**Films with (001) faces that contain oxygen and their calculated surface energy, mean nearest-neighbour distance and band gap**

For 7 films with (001) faces that contain oxygen, the table reports surface energy, mean nearest-neighbour distance and band gap as obtained from calculations with LDA. These calculations were carried out in the unnamed code.

| crystal | crystal structure | film | surface energy (J/m²) | mean nearest-neighbour distance (Å) | band gap (eV) |
|---|---|---|---|---|---|
| SiO2(001) | rutile | 4.0 Å | 3.48 | 1.647 | 2.13 |
| TiO2(001) | rutile | 14.6 Å | 1.60 | 1.812 | 2.21 |
| Ga2O3(001) | C2/m | 5.6 Å | 1.06 | 1.812 | 1.54 |
| MnMoO4(001) | P2/c | 7.1 Å | 1.53 | 1.842 | 0.00 |
| CaMoO4(001) | I4_1/a | 13.8 Å | 0.65 | 1.863 | 3.30 |
| Ba2IrO4(001) | I4/mmm | 6.5 Å | 0.58 | 2.205 | 0.00 |
| LaYO3(001) | C2/m | 11.4 Å | 0.93 | 2.246 | 3.53 |

The table shows no clear relation between the band gap and the mean nearest-neighbour distance.